**Summary of defect formation energy and maximum shift of a host atom across point defects in crystals that contain zirconium**

Below are defect formation energy and maximum shift of a host atom of 9 point defects in crystals that contain zirconium. All values come from MACE-MPA-0 calculations run in MACE.

```
crystal     crystal structure                                             defect  defect formation energy (eV)  max. shift of a host atom (Å)
ZrBe5                  P6/mmm                       Zr vacancy, cell of 53 atoms                           3.6                          0.211
ZrHfO4                  P-4m2                  Zr interstitial, cell of 25 atoms                           4.9                          0.287
Ba3ZrTi2O9              P-3m1                   O interstitial, cell of 31 atoms                           4.0                          0.318
ZrHfSi2O8               I-4m2  Zr-on-Si antisite (site 2 of 2), cell of 36 atoms                           1.9                          0.515
ZrHf3O8                 I-42m                   O interstitial, cell of 25 atoms                           2.2                          0.548
ZrSiC2                    R3m                   O interstitial, cell of 29 atoms                          −3.6                          0.643
Zr2SiGeO8                 I-4                   O interstitial, cell of 25 atoms                           2.2                          0.928
Ba2ZrSnO6              P4/mmm                  Zr interstitial, cell of 31 atoms                           5.0                          1.004
Zr4WC5                   R-3m                  Zr interstitial, cell of 31 atoms                           5.3                          1.496
```

The Zr interstitial in Zr4WC5 has the largest maximum shift of a host atom (1.496 Å), the Zr vacancy in ZrBe5 the smallest (0.211 Å). This table shows no consistent relation between the defect formation energy and the maximum shift of a host atom.

The defect energies assume neutral defects and atoms exchanged with the pure elements.